Below are calculated values of formation energy and volume per atom for 8 crystals that contain hafnium. The calculations used rev-vdW-DF2 in VASP 6.6.1. The mean atomic mass is not a calculated result. It follows from the formula.

| crystal | structure | mean atomic mass (u) | formation energy (eV/atom) | volume per atom (Å³) |
|---|---|---|---|---|
| HfTiTe4 | P2/m | 123 | -0.760 | 28.14 |
| HfWSnSe6 | P3m1 | 106 | -0.588 | 23.78 |
| HfTaSnSe6 | P3m1 | 106 | -0.789 | 24.31 |
| ZrHf2Se5S | Cm | 97 | -1.414 | 24.52 |
| HfS2 | P2_1/m | 81 | -1.686 | 19.67 |
| ZrHf3S8 | R-3m | 74 | -1.716 | 22.66 |
| ZrHfO4 | P-4m2 | 56 | -3.710 | 11.16 |
| HfTi2VSi8 | C222 | 46 | -0.504 | 14.25 |

Where the mean atomic mass is higher, the volume per atom is mostly larger too. Compare HfWSnSe6 with ZrHf2Se5S. The mean atomic mass of HfWSnSe6 is higher, at 106 u versus 97 u. Its volume per atom, at 23.78 Å³ versus 24.52 Å³, is smaller all the same. The mean volume per atom is 24.20 Å³ for the 3 crystals that contain selenium. It is 19.18 Å³ for the remaining ones. HfTiTe4 has the largest volume per atom in the table, at 28.14 Å³. ZrHfO4 has the smallest, at 11.16 Å³.